**Density of states near the Fermi level, mean nearest-neighbour distance, Fermi velocity and density in a set of crystals that contain nickel**

The following table gives the density of states near the Fermi level, mean nearest-neighbour distance, Fermi velocity and density for 10 crystals that contain nickel. The values are results of optB88-vdW calculations run in CP2K.

| crystal | DOS within 0.2 eV of the Fermi level (states/eV per atom) | mean nearest-neighbour distance (Å) | mean Fermi velocity (×10⁵ m/s) | density (g/cm³) |
|---|---|---|---|---|
| NiSi2 (fluorite) | 0.30 | 2.37 | 7.118 | 4.7 |
| AlNi (CsCl type) | 0.41 | 2.50 | 7.109 | 5.9 |
| ZnNi (CsCl type) | 0.60 | 2.51 | 4.800 | 8.5 |
| ZnNi (P4/mmm) | 0.31 | 2.53 | 7.164 | 8.5 |
| Al2NiRu (Heusler) | 0.42 | 2.56 | 4.371 | 6.9 |
| Al2NiPt (P4/mmm) | 0.38 | 2.56 | 7.656 | 9.5 |
| NiCuRu (Imm2) | 1.57 | 2.57 | 1.981 | 9.9 |
| Zn2NiPd (Pmmm) | 0.29 | 2.58 | 7.907 | 9.2 |
| Ni3Sn (I4/mmm) | 0.69 | 2.63 | 3.795 | 9.2 |
| InNi (CsCl type) | 0.47 | 2.74 | 7.559 | 9.1 |

Of all crystals listed, NiCuRu shows the highest density (9.9 g/cm³). At the other end of the range stands NiSi2, with 4.7 g/cm³. The mean nearest-neighbour distance and the density show a broad tendency to go together. Crystals with a larger mean nearest-neighbour distance mostly also have a higher density.

Against this tendency, InNi has a larger mean nearest-neighbour distance than Al2NiPt (2.74 Å and 2.56 Å) but a lower density (9.1 g/cm³ and 9.5 g/cm³). The crystals AlNi and ZnNi (CsCl type) have nearly the same mean nearest-neighbour distance (2.50 Å and 2.51 Å) but clearly different values of density (5.9 g/cm³ and 8.5 g/cm³).